Using GPAW with PBE+D3(BJ), we calculated the formation energy, volume per atom and maximum zone-centre phonon frequency without LO shift of 7 crystals that contain vanadium, and the results are collected in the table. Unlike the other columns, the mean atomic mass comes directly from the formula, not from calculation.

| crystal | structure | formation energy (eV/atom) | mean atomic mass (u) | volume per atom (Å³) | max. phonon at Γ, no LO shift (cm⁻¹) |
|---|---|---|---|---|---|
| VS2 | CdI2 type | -0.99 | 38 | 16.0 | 447.2 |
| VSbC2 | R3m | 0.79 | 49 | 15.9 | 701.9 |
| VSe2 | CdI2 type | -0.69 | 70 | 18.8 | 349.1 |
| VBiC2 | P6_3mc | 0.93 | 71 | 16.6 | 718.4 |
| VBiC2 | R3m | 0.93 | 71 | 16.4 | 707.5 |
| VSbBr8 | P2 | -0.86 | 81 | 30.6 | 295.4 |
| VTe2 | CdI2 type | -0.30 | 102 | 23.3 | 291.5 |

Maximum zone-centre phonon frequency without LO shift and formation energy tend to rise together here: where the maximum zone-centre phonon frequency without LO shift is higher, the formation energy is usually higher too. For VS2 (maximum zone-centre phonon frequency without LO shift 447.2 cm⁻¹, formation energy -0.99 eV/atom) and VTe2 (maximum zone-centre phonon frequency without LO shift 291.5 cm⁻¹, formation energy -0.30 eV/atom), the tendency fails: the higher maximum zone-centre phonon frequency without LO shift belongs to VS2, yet its formation energy is lower. Among all entries, VBiC2 (P6_3mc) shows the highest maximum zone-centre phonon frequency without LO shift (718.4 cm⁻¹) and VTe2 the lowest (291.5 cm⁻¹).